This data set lists the c-axis phonon-limited resistivity at 300 K and density of 12 crystals that contain nitrogen, all calculated with PBEsol in the unnamed code.

\begin{tabular}{lrr}
\hline
crystal & c-axis phonon-limited resistivity at 300 K (μΩ cm) & density (g/cm³) \\
\hline
TaMoN (R3m) & 32.2 & 12.9 \\
TiTa2N3 (P-6m2) & 106.7 & 12.2 \\
LaMgBN (P4/nmm) & 86.5 & 5.1 \\
Ti2InN (P6\_3/mmc) & 32.1 & 6.7 \\
Nb3VCN3 (P3m1) & 59.6 & 7.8 \\
TaMo3N4 (P-6m2) & 117.7 & 10.9 \\
Ti3Al2RuN2 (P3m1) & 221.6 & 5.3 \\
TiMoN (P3m1) & 14.3 & 7.3 \\
V2InN (P6\_3/mmc) & 59.1 & 7.5 \\
Zr2CN (R-3m) & 11.7 & 7.0 \\
ZrHf2TaN4 (P3m1) & 11.5 & 12.7 \\
TaW2N3 (P-6m2) & 47.2 & 16.0 \\
\hline
\end{tabular}

Of all entries, TaW2N3 has the highest density, at 16.0 g/cm³, while LaMgBN has the lowest density, at 5.1 g/cm³. In this table, the c-axis phonon-limited resistivity at 300 K and the density show no clear relation to each other.

Although the c-axis phonon-limited resistivity at 300 K of TaMoN is close to that of Ti2InN, at 32.2 μΩ cm compared with 32.1 μΩ cm, the two crystals have clearly different densities, 12.9 g/cm³ for TaMoN and 6.7 g/cm³ for Ti2InN. For the 5 crystals that contain tantalum, the mean density comes to 12.9 g/cm³, against 6.7 g/cm³ for the other entries.